# Table of elastic constant C12, elastic constant C11 and mean nearest-neighbour distance for crystals of two elements

We calculated the elastic constant C12, elastic constant C11 and mean nearest-neighbour distance of 12 crystals of two elements with PBEsol, using the unnamed plane-wave code, and collected the results in the table below.

| crystal | C12 (GPa) | C11 (GPa) | mean nearest-neighbour distance (Å) |
|---|---|---|---|
| W5Mo3 (R32) | 201.98 | 460 | 2.5834 |
| TaRh3 (Cu3Au type) | 211.10 | 458 | 2.7196 |
| ZrPt8 (I4/mmm) | 170.42 | 410 | 2.7792 |
| VSi (rock salt) | 55.09 | 340 | 2.4170 |
| Sc3N2 (R-3m) | 74.38 | 293 | 2.1831 |
| RuGe2 (I4/mcm) | 113.39 | 292 | 2.5439 |
| ThTe (rock salt) | 15.77 | 242 | 3.1193 |
| BaPd5 (P6/mmm) | 86.15 | 166 | 2.7598 |
| CoAg3 (Cu3Au type) | 118.16 | 155 | 2.7849 |
| SiGe11 (P3m1) | 39.78 | 138 | 2.4386 |
| SrGe4 (I4/mmm) | 32.51 | 117 | 2.7761 |
| Ag2Au (antifluorite) | 98.94 | 91 | 2.7059 |

The largest mean nearest-neighbour distance in the table belongs to ThTe (3.1193 Å), and the smallest to Sc3N2 (2.1831 Å). The mean nearest-neighbour distance does not follow the elastic constant C11 in any obvious way here.